We ran PBE+D3 calculations in PySCF for 7 crystals that contain sulfur. The table shows the resulting minimum direct gaps. We did not relax the structures with the same method. The relaxation was done before, with PBE. The mean atomic mass is taken from the formula. It is not a result of the calculations.

```
crystal	structure	mean atomic mass (u)	minimum direct gap (eV)
Cd4Te2SeS	Pm	102.0	0.337
Zn4Te2SeS	Pm	78.5	0.369
CdS	zinc blende	72.2	1.046
CdS	wurtzite	72.2	1.086
KAuS5	Ibam	56.6	1.747
LaCuSO	P4/nmm	62.6	1.770
SiS2	I-42d	30.7	3.207
```

As a rule, a larger minimum direct gap comes with a lower mean atomic mass. There may be exceptions. Take LaCuSO and KAuS5. The minimum direct gap of LaCuSO is larger (1.770 eV vs. 1.747 eV), but its mean atomic mass is higher (62.6 u vs. 56.6 u). This goes against the trend.

Of the crystals listed, 3 contain cadmium. Their minimum direct gap averages 0.823 eV, against 1.773 eV for the others. The minimum direct gap spans from 0.337 eV for Cd4Te2SeS to 3.207 eV for SiS2.